Listed below are the calculated volume per atom, Fermi velocity and density of states near the Fermi level of 16 crystals of space group R-3m. All values come from AM05 calculations carried out in SIESTA.

| crystal | volume per atom (Å³) | mean Fermi velocity (×10⁵ m/s) | DOS within 0.2 eV of the Fermi level (states/eV per atom) |
|---|---|---|---|
| ZnPbTe2 | 28.29 | 5.8 | 0.2 |
| Cd2NF | 14.44 | 2.3 | 0.2 |
| CdGeN2 | 16.20 | 2.6 | 0.2 |
| Cd2PCl | 21.93 | 5.4 | 0.2 |
| Cd2AsCl | 23.29 | 6.0 | 0.2 |
| CdSiN2 | 15.20 | 2.5 | 0.2 |
| Cd2SbCl | 26.22 | 7.1 | 0.3 |
| CaSi2 | 21.95 | 4.1 | 0.3 |
| AlCu | 13.26 | 9.5 | 0.3 |
| Nb2CN | 10.85 | 7.2 | 0.3 |
| PbC | 21.44 | 7.9 | 0.3 |
| CuPt | 13.29 | 7.7 | 0.4 |
| NiCu | 10.69 | 3.5 | 0.9 |
| CaMg | 31.92 | 4.8 | 1.0 |
| NiPt | 12.93 | 3.3 | 1.6 |
| SrLa | 42.08 | 2.6 | 1.7 |

Among these crystals, the volume per atom of SrLa is the largest, at 42.08 Å³. That of NiCu is the smallest, at 10.69 Å³. In this set of crystals, the volume per atom does not follow the density of states near the Fermi level in any recognizable way.